**Computed distance to the site's neighbours and change in volume per atom for point defects in crystals that contain gallium**

The table collects WC results from GPAW 26.7.0 for the distance to the site's neighbours and change in volume per atom of 11 point defects in crystals that contain gallium.

| crystal | crystal structure | defect | mean distance to neighbours (Å) | change in volume (%) |
|---|---|---|---|---|
| GaCuTe2 | I-42d | 25% Ge | 2.7479 | 1.545 |
| Ga2InAs2P | P3m1 | 25% Se | 2.6801 | 2.318 |
| GaInSb2 | P3m1 | 25% Se | 2.6449 | -1.831 |
| Ga3In3As5P | Pmm2 | Cd-doped, cell of 24 atoms | 2.5570 | -0.663 |
| AlGa5Sb3P3 | P3m1 | 20% Ge | 2.4991 | 0.972 |
| Ga2AsP | R3m | S-doped, cell of 32 atoms | 2.4655 | 0.392 |
| Al5GaAs3P3 | P3m1 | 8.33% S | 2.4399 | -0.788 |
| GaP | zinc blende | Si-doped, cell of 32 atoms | 2.2826 | -0.708 |
| GaN | zinc blende | Sn-doped, cell of 32 atoms | 2.0755 | 2.518 |
| Ga3InN4 | P3m1 | 25% O | 2.0517 | 3.699 |
| GaAl3N4 | P3m1 | Ge-doped, cell of 32 atoms | 1.9489 | 0.814 |

Of all crystals listed, Ga3InN4 with 25% O shows the largest change in volume per atom, at 3.699 %, while GaInSb2 with 25% Se shows the smallest, at -1.831 %. The change in volume per atom and the distance to the site's neighbours show no clear relation in this table. The 3 crystals that contain nitrogen have a mean change in volume per atom of 2.344 %, and the others one of 0.155 %.